Bulk modulus and elastic constant C11 of crystals of two elements

This table holds calculated bulk modulus and elastic constant C11 of 19 crystals of two elements. Method: rVV10, program: Quantum ESPRESSO.

```
crystal,bulk modulus (GPa),C11 (GPa)
ZrN (rock salt),241.7,501.2
ScN (rock salt),198.3,386.6
AlRh (CsCl type),186.7,275.7
MgO (rock salt),152.9,275.1
InN (rock salt),150.7,239.2
BN (P-6m2),137.4,869.1
BN (R3m),136.6,862.4
ZrAs (rock salt),113.2,273.9
ZrSi (rock salt),110.1,259.6
AlN (P-6m2),93.9,415.8
BP (P6_3/mmc),69.8,393.5
MgS (zinc blende),57.4,71.6
CdS (zinc blende),56.3,67.6
LaIn (CsCl type),50.7,61.8
GaP (P6_3/mmc),39.7,182.0
LaMg (CsCl type),36.6,49.4
GeS2 (P4_2/nmc),35.6,134.7
Li3Sb (Fm-3m),31.7,44.4
Li3Bi (Fm-3m),28.5,38.5
```

ZrN has the highest bulk modulus in the table, 241.7 GPa, and Li3Bi the lowest, 28.5 GPa. Crystals with a higher bulk modulus mostly have a higher elastic constant C11 as well.

InN does not fit this trend. Its bulk modulus is higher than that of BP (150.7 GPa against 69.8 GPa), yet its elastic constant C11 is lower (239.2 GPa against 393.5 GPa). The tendency also fails for ScN and BN (P-6m2). With 198.3 GPa against 137.4 GPa, ScN has the higher bulk modulus, while its elastic constant C11 is lower: 386.6 GPa against 869.1 GPa. Among the 6 crystals that contain nitrogen, the mean bulk modulus is 159.8 GPa. Among the others it is 74.6 GPa.